# Change in volume per atom and maximum gap near the Fermi level of bromine-doped crystals, a worked exercise

Here 13 bromine-doped crystals are set out with their change in volume per atom and maximum gap near the Fermi level. None of these figures is measured: each was computed with PBEsol in VASP.

```
crystal     crystal structure                                                                 defect  change in volume (%)  max. gap near the Fermi level (eV)
SrClF                  P4/nmm                                             Br-doped, cell of 24 atoms                 1.320                               5.570
Cs4ZnCl6                Im-3m                                             Br-doped, cell of 33 atoms                 0.812                               3.448
ZnCdSe2                  P3m1                                             Br-doped, cell of 36 atoms                 1.540                               0.669
Zn2BeHgTe4               Pmm2                                             Br-doped, cell of 32 atoms                 0.648                               0.542
PbTe                rock salt                                             Br-doped, cell of 32 atoms                -0.014                               0.281
CuI               zinc blende                                             Br-doped, cell of 32 atoms                -1.097                               1.126
MgZn4Te5                  R3m                                             Br-doped, cell of 30 atoms                 0.872                               1.051
Zn6SeS5                  P3m1                                             Br-doped, cell of 36 atoms                 2.986                               1.252
Zn5CdS6                  P3m1                                             Br-doped, cell of 36 atoms                 2.802                               1.269
Mg2SeS                   C2/m  Br-doped, −2.4% biaxial strain in the (11-20) plane, cell of 36 atoms                 1.543                               1.687
CuBiSeO                P4/nmm                                             Br-doped, cell of 32 atoms                 3.281                               0.315
SiO2                    I-42d                                             Br-doped, cell of 24 atoms                 7.392                               3.159
ZnCd5Se2S4                 Cm                                             Br-doped, cell of 24 atoms                 3.387                               0.806
```

At one end of the range of changes in volume per atom stands Br-doped SiO2, with 7.392 %. At the other end is Br-doped CuI, with -1.097 %. Setting the change in volume per atom against the maximum gap near the Fermi level, we find no consistent pattern in these crystals. The 3 crystals that contain tellurium have a mean change in volume per atom of 0.502 %, while the others average 2.397 %.